Each row of the table is one of 15 crystals of space group F-43m, and the columns give its maximum zone-centre phonon frequency without LO shift and elastic constant C11. The numbers were calculated in LAMMPS with EAM.

```
crystal   max. phonon at Γ, no LO shift (cm⁻¹)  C11 (GPa)
CoNi2Pd                                  245.4      128.4
TiTaNi4                                  415.5      241.0
FeCoNi2                                  275.8      133.4
TiCoPtMo                                 254.2      187.4
TiPd5                                    319.8      207.0
FePd2Pt                                  199.8      152.4
AlNiCuAu                                 250.3       79.9
AlCu2Mo                                  251.9      106.2
AlNiCuPt                                 296.9      158.8
TiCu4W                                   386.4      223.5
FeCoAgPb                                 164.3      113.5
TiCu4Ag                                  356.7      158.3
ZrAg5                                    278.6      145.1
TaAlCuPt                                 220.1       99.0
AlNiCuAg                                 243.3       88.9
```

Across the table, a higher elastic constant C11 tends to go with a higher maximum zone-centre phonon frequency without LO shift. FePd2Pt and AlCu2Mo go against this tendency. FePd2Pt has the higher elastic constant C11 of the two (152.4 GPa against 106.2 GPa), yet its maximum zone-centre phonon frequency without LO shift (199.8 cm⁻¹) is lower than that of AlCu2Mo (251.9 cm⁻¹).

Compare FeCoAgPb with AlNiCuAu as well: FeCoAgPb has the higher elastic constant C11 of the two, 113.5 GPa against 79.9 GPa, and still its maximum zone-centre phonon frequency without LO shift, 164.3 cm⁻¹, is lower than the 250.3 cm⁻¹ found for AlNiCuAu. TiTaNi4 has the highest elastic constant C11 in the table, at 241.0 GPa. The lowest elastic constant C11 belongs to AlNiCuAu, at 79.9 GPa. On average, the elastic constant C11 is 203.4 GPa for the 5 crystals that contain titanium, and 120.6 GPa for the rest.